# Ionisation energy and minimum direct gap of films with (0001) faces

Listed below are the ionisation energy and minimum direct gap of 12 films with (0001) faces. The values were calculated with GPAW 26.7.0 at the HSE06@PBE level. Prior to these calculations, all structures were relaxed with PBEsol.

```
crystal         crystal structure                    film  ionisation energy (eV)  minimum direct gap (eV)
SiO2(0001)                 P3_221                   5.5 Å                     9.6                      5.5
Mg2Pt3O8(0001)               R-3m                   9.7 Å                     8.3                      3.5
MgSnO3(0001)                  R-3                   9.4 Å                     7.4                      4.8
La2O3(0001)                 P-3m1                  12.1 Å                     6.6                      5.8
Sn3N4(0001)                P6_3/m                   5.2 Å                     6.5                      1.2
Bi2O3(0001)                  R-3c                   6.9 Å                     4.9                      3.2
YIn3O6(0001)                    –  10 Å, Y at the surface                     4.9                      3.5
SiSn(0001)               P6_3/mmc        20.7 Å, H-capped                     4.7                      0.9
Y2O3(0001)                   R-3c                  14.9 Å                     4.7                      3.8
C(0001)                  P6_3/mmc         8.3 Å, H-capped                     3.9                      3.2
K3Sb(0001)               P6_3/mmc                   5.3 Å                     2.6                      1.0
Rb3Sb(0001)              P6_3/mmc                   5.6 Å                     2.4                      1.0
```

Crystals with a larger minimum direct gap tend to show a higher ionisation energy as well. An exception is provided by Y2O3(0001) and Sn3N4(0001): Y2O3(0001) has the larger minimum direct gap (3.8 eV against 1.2 eV), yet its ionisation energy is lower (4.7 eV against 6.5 eV). La2O3(0001) and Mg2Pt3O8(0001) do not follow the tendency either. With 5.8 eV against 3.5 eV, the minimum direct gap of La2O3(0001) is larger, but its ionisation energy is lower (6.6 eV against 8.3 eV). With 5.8 eV, the minimum direct gap of La2O3(0001) is the largest in the set. The smallest minimum direct gap, 0.9 eV, is calculated for SiSn(0001).